We calculated the mean nearest-neighbour distance, formation energy, lattice parameter b and lattice parameter c of 8 crystals of space group P2/c with SevenNet-l3i5+D3(BJ), using SevenNet 0.13.0. The results are listed below.

| crystal | mean nearest-neighbour distance (Å) | formation energy (eV/atom) | b (Å) | c (Å) |
|---|---|---|---|---|
| ZrBr4 | 2.57 | −1.61 | 7.8059 | 6.55 |
| ZrCl4 | 2.41 | −1.90 | 7.4229 | 6.22 |
| Hf2N2O | 2.08 | −2.28 | 5.4758 | 7.87 |
| ZrHfO4 | 2.06 | −3.47 | 5.6866 | 6.03 |
| HfSnO4 | 2.06 | −2.62 | 5.6628 | 5.97 |
| YTaO4 | 1.99 | −3.31 | 5.4744 | 5.33 |
| ScTaO4 | 1.96 | −3.24 | 5.7149 | 5.13 |
| HfTiO4 | 1.96 | −3.31 | 5.5061 | 5.74 |

Compared pair by pair, the crystal whose mean nearest-neighbour distance is larger usually has the higher formation energy too. ZrHfO4 and ScTaO4 run counter to this tendency. The mean nearest-neighbour distance of ZrHfO4 (2.06 Å) exceeds that of ScTaO4 (1.96 Å), whereas the formation energy of ZrHfO4 (−3.47 eV/atom) is lower than that of ScTaO4 (−3.24 eV/atom). The mean nearest-neighbour distance hardly separates Hf2N2O (2.08 Å) from ZrHfO4 (2.06 Å). Their formation energies, −2.28 eV/atom and −3.47 eV/atom, are clearly apart.